## How crystals that contain niobium compare in density of states near the Fermi level and Fermi velocity

What follows are the calculated density of states near the Fermi level and Fermi velocity of 8 crystals that contain niobium. The method was PW91, and the program was Elk. These calculations start from structures relaxed with PBEsol. Unlike the other columns, the mean atomic mass is not a calculated value. It is read off the formula.

| crystal | structure | mean atomic mass (u) | DOS within 0.2 eV of the Fermi level (states/eV per atom) | mean Fermi velocity (×10⁵ m/s) |
|---|---|---|---|---|
| NbCo | CsCl type | 76 | 0.850 | 3.507 |
| NbAgP2 | R-3m | 66 | 0.369 | 3.528 |
| NbIr | Pmma | 143 | 0.966 | 4.250 |
| NbVN2 | P4/mmm | 43 | 0.719 | 4.760 |
| TaNb | R-3m | 137 | 1.399 | 5.359 |
| NbMo | R-3m | 94 | 0.886 | 5.945 |
| NbB | Cmcm | 52 | 0.236 | 5.949 |
| NbW | R-3m | 138 | 0.881 | 6.077 |

Of all the crystals here, TaNb has the highest density of states near the Fermi level, at 1.399 states/eV per atom. NbB has the lowest, at 0.236 states/eV per atom. As a rule, the density of states near the Fermi level is higher where the mean atomic mass is higher. NbAgP2 and NbVN2 break the pattern. The mean atomic mass of NbAgP2, 66 u, is higher than the 43 u of NbVN2. Even so, its density of states near the Fermi level is lower: 0.369 states/eV per atom against 0.719 states/eV per atom.